## Computed mean nearest-neighbour distance, density and formation energy of crystals that contain copper

Each row is one of 14 crystals that contain copper. The columns hold the mean nearest-neighbour distance, density and formation energy. We calculated them in VASP with optB88-vdW.

\begin{tabular}{lrrr}
\hline
crystal & mean nearest-neighbour distance (Å) & density (g/cm³) & formation energy (eV/atom) \\
\hline
AlCuSeS (I2\_12\_12\_1) & 2.329 & 4.102 & -0.84 \\
Cu2Ge (P-62m) & 2.538 & 7.949 & 0.12 \\
Cu2HgGeS4 (I-42m) & 2.334 & 5.343 & -0.40 \\
Cu5Ag (P4/mmm) & 2.562 & 9.095 & 0.05 \\
Cu2PtRh (R3m) & 2.591 & 12.941 & 0.00 \\
Al2CuRh (P3m1) & 2.519 & 6.343 & -0.22 \\
Al4CoNi2Cu (Pmmm) & 2.494 & 5.918 & -0.53 \\
Al2CuPt (P3m1) & 2.544 & 8.662 & -0.28 \\
Cu5Pt3 (R-3m) & 2.651 & 13.758 & -0.13 \\
HfAlCu (half-Heusler) & 2.592 & 8.334 & -0.29 \\
AlNiCu2 (Heusler) & 2.504 & 7.305 & -0.22 \\
NiCu2Sn (Heusler) & 2.633 & 8.993 & 0.06 \\
Cu2HgGeTe2S2 (Fmm2) & 2.450 & 5.996 & -0.20 \\
Zr2CuSb3 (P-4m2) & 2.905 & 7.530 & -0.47 \\
\hline
\end{tabular}

The largest mean nearest-neighbour distance belongs to Zr2CuSb3 (2.905 Å). The smallest mean nearest-neighbour distance belongs to AlCuSeS (2.329 Å). Compare the density with the mean nearest-neighbour distance. On the whole, a higher density comes with a larger mean nearest-neighbour distance. Take Cu5Ag and Zr2CuSb3. The density of Cu5Ag is higher, 9.095 g/cm³ against 7.530 g/cm³. But its mean nearest-neighbour distance is smaller, 2.562 Å against 2.905 Å.